Table of ionisation energy, electron affinity and surface energy: films with (100) faces

For 10 films with (100) faces we have calculated the ionisation energy, electron affinity and surface energy with PBE, and the runs were done in Quantum ESPRESSO 7.5. The results are tabulated below.

| crystal | crystal structure | film | ionisation energy (eV) | electron affinity (eV) | surface energy (J/m²) |
|---|---|---|---|---|---|
| Y2Sc3N5(100) | C2/m | 19.1 Å | 3.1 | 3.0 | 2.831 |
| RuTeSe(100) | Pmn2_1 | 9.9 Å | 4.9 | 4.9 | 1.058 |
| Si2GeC(100) | Pmn2_1 | 6.9 Å | 4.8 | 4.4 | 1.044 |
| Al2PN(100) | P-4m2 | 8.9 Å | 4.8 | 4.1 | 0.901 |
| ZrHfO4(100) | Pmmn | 3.6 Å | 6.2 | 2.5 | 0.810 |
| Al2GaAs2P(100) | Imm2 | 8.0 Å | 5.4 | 4.1 | 0.698 |
| Si5Ge3C2(100) | I-4m2 | 3.6 Å | 4.4 | 4.3 | 0.679 |
| ZrTiO4(100) | I-4m2 | 5.9 Å | 6.6 | 4.0 | 0.656 |
| TiGeO4(100) | P-42_1m | 9.1 Å | 7.9 | 5.8 | 0.614 |
| KClO3(100) | Pnma | 6.9 Å | 6.6 | 1.0 | 0.072 |

The surface energy is highest for Y2Sc3N5(100) (2.831 J/m²) and lowest for KClO3(100) (0.072 J/m²). On the whole, crystals with a higher surface energy have a lower ionisation energy. The tendency is not without exceptions. RuTeSe(100) goes against this: its surface energy is higher than that of Si5Ge3C2(100) (1.058 J/m² against 0.679 J/m²), yet its ionisation energy is higher (4.9 eV against 4.4 eV). Mean surface energy: 0.538 J/m² for the 4 crystals that contain oxygen, 1.202 J/m² for all the others.